For 11 crystals of space group P6/mmm that contain platinum, the volume per atom and lattice parameter c were computed at the SevenNet-0 level in SevenNet 0.13.0 and are listed here. We did not compute the mean atomic mass. It was obtained from the chemical formula.

\begin{tabular}{lrrr}
\hline
crystal & volume per atom (Å³) & c (Å) & mean atomic mass (u) \\
\hline
BaPt5 & 20.0 & 4.35 & 185.5 \\
CaPt5 & 18.6 & 4.43 & 169.2 \\
YbPt5 & 18.4 & 4.44 & 191.4 \\
LaPt5 & 19.1 & 4.45 & 185.7 \\
YPt5 & 18.5 & 4.47 & 177.4 \\
SrPt6B2 & 17.3 & 5.50 & 142.2 \\
CaPt6B2 & 16.8 & 5.52 & 136.9 \\
YPt6B2 & 16.9 & 5.57 & 142.3 \\
NaPt3B & 15.2 & 5.58 & 123.8 \\
NaPt3C & 15.0 & 5.60 & 124.0 \\
NaAlPt3 & 17.5 & 6.65 & 127.0 \\
\hline
\end{tabular}

Crystals with a larger volume per atom mostly had a higher mean atomic mass as well, though not in every case. An exception to this was found in BaPt5 compared with YbPt5: 20.0 Å³ against 18.4 Å³ for the volume per atom, which is larger for BaPt5, but 185.5 u against 191.4 u for the mean atomic mass, which is lower for BaPt5.

Averaged over the 3 crystals that contain sodium, the volume per atom was 15.9 Å³. For the remaining crystals the mean was 18.2 Å³. BaPt5 came out with the largest volume per atom, 20.0 Å³, while NaPt3C had the smallest volume per atom, 15.0 Å³.